Here 13 crystals of space group Pmmn are set side by side by their density, formation energy and volume per atom. Every value was computed with PBEsol using the unnamed code.

```
crystal   density (g/cm³)  formation energy (eV/atom)  volume per atom (Å³)
BaSrCuO3            6.073                       -2.10                  15.3
LiNb2O5             4.668                       -2.54                  12.1
WMoB8               7.226                       -0.19                   8.4
Hf2CN              13.427                       -1.51                  11.8
YScN2               5.272                       -1.90                  12.7
ScInN2              6.577                       -0.91                  11.9
AgPt               15.948                        0.00                  15.8
ScAlN2              4.239                       -1.63                   9.8
CdSnSbCl            6.188                       -0.29                  26.1
OsC2               11.029                        0.98                  10.8
ZrNbC2              7.322                       -0.79                  11.8
Ag2SiO3             6.408                       -1.31                  12.6
ScGaN2              5.751                       -1.08                  10.3
```

Broadly speaking, a higher formation energy goes hand in hand with a higher density in this table. The comparison between CdSnSbCl and Hf2CN breaks the pattern. The formation energy is -0.29 eV/atom for CdSnSbCl and -1.51 eV/atom for Hf2CN, but the density of CdSnSbCl, 6.188 g/cm³, is lower than the 13.427 g/cm³ found for Hf2CN. Going down the group for one element while the rest stays fixed pushes the formation energy upwards without interruption: ScAlN2 -1.63 eV/atom, ScGaN2 -1.08 eV/atom, ScInN2 -0.91 eV/atom.